The table below lists the density of states near the Fermi level, mean nearest-neighbour distance and surface energy of 17 films with (101) faces, all calculated with PBE in GPAW 26.7.0.

<table>
<tr><th>crystal</th><th>crystal structure</th><th>film</th><th>DOS within 0.2 eV of the Fermi level (states/eV per atom)</th><th>mean nearest-neighbour distance (Å)</th><th>surface energy (J/m²)</th></tr>
<tr><td>TlCu2Te2(101)</td><td>I4/mmm</td><td>3.9 Å</td><td>0.3</td><td>2.6352</td><td>0.184</td></tr>
<tr><td>Al2Cu(101)</td><td>I4/mcm</td><td>9.5 Å</td><td>0.4</td><td>2.5212</td><td>1.126</td></tr>
<tr><td>WGe2(101)</td><td>I4/mmm</td><td>9.3 Å</td><td>0.4</td><td>2.6594</td><td>1.427</td></tr>
<tr><td>CsMn2P2(101)</td><td>I4/mmm</td><td>7.4 Å</td><td>0.4</td><td>2.5143</td><td>0.745</td></tr>
<tr><td>In(101)</td><td>I4/mmm</td><td>11.1 Å</td><td>0.4</td><td>3.2983</td><td>0.300</td></tr>
<tr><td>W2B(101)</td><td>I4/mcm</td><td>7.3 Å</td><td>0.6</td><td>2.2923</td><td>3.336</td></tr>
<tr><td>HfWO4(101)</td><td>P4/mmm</td><td>11.6 Å</td><td>0.6</td><td>2.0862</td><td>0.858</td></tr>
<tr><td>MnGa(101)</td><td>P4/mmm</td><td>8.7 Å</td><td>0.7</td><td>2.6357</td><td>1.287</td></tr>
<tr><td>SrNi2As2(101)</td><td>I4/mmm</td><td>11.6 Å</td><td>0.7</td><td>2.4924</td><td>0.688</td></tr>
<tr><td>Ni2B(101)</td><td>I4/mcm</td><td>6.5 Å</td><td>0.7</td><td>2.0256</td><td>2.251</td></tr>
<tr><td>SrRh2Ge2(101)</td><td>I4/mmm</td><td>7.9 Å</td><td>0.7</td><td>2.5697</td><td>1.196</td></tr>
<tr><td>SrCo2As2(101)</td><td>I4/mmm</td><td>11.3 Å</td><td>0.8</td><td>2.4576</td><td>0.897</td></tr>
<tr><td>LaRu2Si2(101)</td><td>I4/mmm</td><td>7.8 Å</td><td>0.8</td><td>2.5213</td><td>1.960</td></tr>
<tr><td>Hf2Ga(101)</td><td>I4/mcm</td><td>6.2 Å</td><td>0.8</td><td>2.7787</td><td>1.796</td></tr>
<tr><td>RhPb2(101)</td><td>I4/mcm</td><td>4.5 Å</td><td>0.8</td><td>2.7721</td><td>0.582</td></tr>
<tr><td>Ta2Si(101)</td><td>I4/mcm</td><td>9.8 Å</td><td>0.9</td><td>2.5877</td><td>2.586</td></tr>
<tr><td>Zr2Ni(101)</td><td>I4/mcm</td><td>4.1 Å</td><td>1.2</td><td>2.5180</td><td>1.704</td></tr>
</table>

Of all the crystals here, In(101) has the largest mean nearest-neighbour distance (3.2983 Å), while Ni2B(101) has the smallest (2.0256 Å). The mean nearest-neighbour distance and the surface energy do not appear to be related in any clear way for these crystals.